## Calculated bulk modulus, shear modulus and volume per atom for crystals of space group Pmm2

I ran PET-MAD-S 1.6 calculations in UPET 0.3.1 for 7 crystals of space group Pmm2, and the table gives their bulk modulus, shear modulus and volume per atom. The mean atomic mass column is derived from the formulas, not from the calculations.

| crystal | bulk modulus (GPa) | shear modulus (GPa) | volume per atom (Å³) | mean atomic mass (u) |
|---|---|---|---|---|
| GaIn3BiP3 | 57.46 | 29.00 | 26.724 | 89.51 |
| Al2Ga4AsP5 | 76.21 | 47.08 | 20.732 | 46.89 |
| AlCuSeS | 76.13 | 31.61 | 19.864 | 50.39 |
| Ti3Nb3Ga2 | 110.59 | 47.31 | 16.628 | 70.22 |
| TaWMo2As4 | 178.82 | 114.22 | 16.479 | 107.05 |
| TiV2MoSi8 | 151.14 | 78.34 | 13.256 | 39.20 |
| Zr2HfTiN4 | 237.65 | 170.44 | 11.442 | 58.10 |

In this set, GaIn3BiP3 has the largest volume per atom and Zr2HfTiN4 the smallest volume per atom, with values of 26.724 Å³ and 11.442 Å³. Crystals with a larger volume per atom mostly have a lower bulk modulus. Against this trend, Al2Ga4AsP5 has a bulk modulus of 76.21 GPa, which is higher than the 76.13 GPa of AlCuSeS, although its volume per atom of 20.732 Å³ is larger than the 19.864 Å³ of AlCuSeS. I split the table into the 3 crystals that contain titanium and the others. The mean volume per atom is 13.775 Å³ in the first group and 20.950 Å³ in the second.